The table below lists the mean nearest-neighbour distance and band gap of 10 crystals that contain phosphorus, calculated with vdW-DF-C09 in SIESTA 5.4.2. The mean atomic mass is derived from the formula alone and does not come from the calculations.

| crystal | mean atomic mass (u) | mean nearest-neighbour distance (Å) | band gap (eV) |
|---|---|---|---|
| BP (zinc blende) | 20.89 | 1.98 | 1.25 |
| GaB3PN3 (Cm) | 21.89 | 1.57 | 1.05 |
| Al2BP2N (P3m1) | 23.45 | 1.96 | 0.00 |
| Al3BP4 (P-43m) | 26.96 | 2.18 | 1.00 |
| AlP (wurtzite) | 28.98 | 2.38 | 1.89 |
| YAl3P3N (Cm) | 34.60 | 2.19 | 1.10 |
| Al2In2BP5 (Cm) | 44.93 | 2.26 | 0.71 |
| ScNbP2I2 (Pm) | 75.60 | 2.59 | 0.53 |
| Cs2Mg2SbP (P4mm) | 77.86 | 3.06 | 0.99 |
| FeMoBiP (Pm) | 97.94 | 2.43 | 0.00 |

The mean nearest-neighbour distance ranges from 1.57 Å for GaB3PN3 to 3.06 Å for Cs2Mg2SbP. In most cases, a crystal with a higher mean atomic mass also has a larger mean nearest-neighbour distance. Comparing GaB3PN3 with BP gives a counterexample. The mean atomic mass is higher for GaB3PN3 (21.89 u against 20.89 u), while the mean nearest-neighbour distance is smaller (1.57 Å against 1.98 Å).